**Calculated maximum atomic spin moment and density of states near the Fermi level of point defects in crystals that contain nickel**

Below are 13 point defects in crystals that contain nickel. For each one the maximum atomic spin moment and density of states near the Fermi level were calculated with LDA, using SIESTA. The atomic positions and cells had already been relaxed with PBEsol.

| crystal | crystal structure | defect | max. spin moment of an atom (μB) | DOS within 0.4 eV of the Fermi level (states/eV per atom) |
|---|---|---|---|---|
| CoNiSi4 | R-3m | Co-on-Si antisite (4-fold site), cell of 24 atoms | 1.0 | 0.4 |
| Al4Co2NiIr | P4/mmm | Zn-doped, cell of 32 atoms | 0.0 | 0.5 |
| Fe4Co2NiPd | P4mm | 25% Ru | 2.7 | 1.2 |
| YNi5 | P6/mmm | Hf-doped, cell of 36 atoms | 0.1 | 1.2 |
| CaNi4O8 | R-3m | Cu-doped, cell of 26 atoms | 1.0 | 0.6 |
| NiO | rock salt | 25% Li | 0.0 | 0.8 |
| CoNiO2 | R-3m | Bi-doped, cell of 28 atoms | 0.2 | 0.7 |
| Cr3NiSb4 | P-3m1 | 6.25% As | 2.9 | 0.7 |
| Fe5Co4Ni | Cmmm | 20% Mn | 3.0 | 0.9 |
| Cr2NiO4 | spinel | Sb-doped, cell of 28 atoms | 2.7 | 0.5 |
| NiPd | R-3m | 25% In | 0.4 | 1.3 |
| FeCoNi | P3m1 | Pt-doped, cell of 27 atoms | 2.3 | 1.3 |
| MnNi2Sb | Heusler | Pd-doped, cell of 32 atoms | 3.4 | 0.6 |

The mean maximum atomic spin moment is 2.7 μB for the 3 crystals that contain iron. For the others it is 1.2 μB. There is no clear connection between the density of states near the Fermi level and the maximum atomic spin moment in these data.